What follows are calculated distance to the site's neighbours and change in volume per atom for 16 point defects in crystals that contain oxygen. I did the calculations in VASP at the r2SCAN level.

```
crystal    crystal structure                      defect  mean distance to neighbours (Å)  change in volume (%)
InCu7O4                 C2/m                     12.5% N                            1.819                  -2.1
GaBO3                   R-3c  Si-doped, cell of 40 atoms                            1.827                   0.4
Nb2O5                   C2/m                    12.5% Ru                            1.956                  -1.1
IrO2                P4_2/mnm  Ga-doped, cell of 24 atoms                            1.973                  -0.8
LuYTa2O8                  C2                     12.5% N                            2.007                   1.6
TiSiN2O                 P2_1                      25% Sc                            2.050                   2.6
ScAl2GaO6               Imm2   F-doped, cell of 40 atoms                            2.099                   0.9
KSnO3                   P4mm                      25% Pb                            2.120                   2.4
Mg2ZnO3                P-6m2  In-doped, cell of 48 atoms                            2.150                   2.3
YAl3O6                    R3                    16.7% Ge                            2.172                   6.9
Mg4Zn3O7                R-3m                    11.1% In                            2.214                   3.0
Al2O3                    R-3   P-doped, cell of 40 atoms                            2.294                   4.5
AlAgO2              P6_3/mmc                       25% S                            2.308                  15.9
CdO                rock salt                      25% In                            2.379                   2.2
ZnCdO2                   R3m  Cl-doped, cell of 28 atoms                            2.530                   3.7
PbO2                  rutile  Cl-doped, cell of 24 atoms                            2.606                   5.3
```

I get the largest change in volume per atom for AlAgO2 with 25% S (15.9 %) and the smallest change in volume per atom for InCu7O4 with 12.5% N (-2.1 %). There is a loose tendency for crystals with a larger distance to the site's neighbours to have a larger change in volume per atom too. One case that goes against this is CdO with 25% In and YAl3O6 with 16.7% Ge: CdO with 25% In has the larger distance to the site's neighbours of the two (2.379 Å against 2.172 Å), yet its change in volume per atom of 2.2 % is smaller than the 6.9 % of YAl3O6 with 16.7% Ge. The change in volume per atom of P-doped Al2O3 is 4.5 % and that of AlAgO2 with 25% S is 15.9 %, even though their distances to the site's neighbours are nearly equal (2.294 Å and 2.308 Å). The 4 crystals that contain aluminium have a mean change in volume per atom of 7.0 %. For the others it is 1.6 %.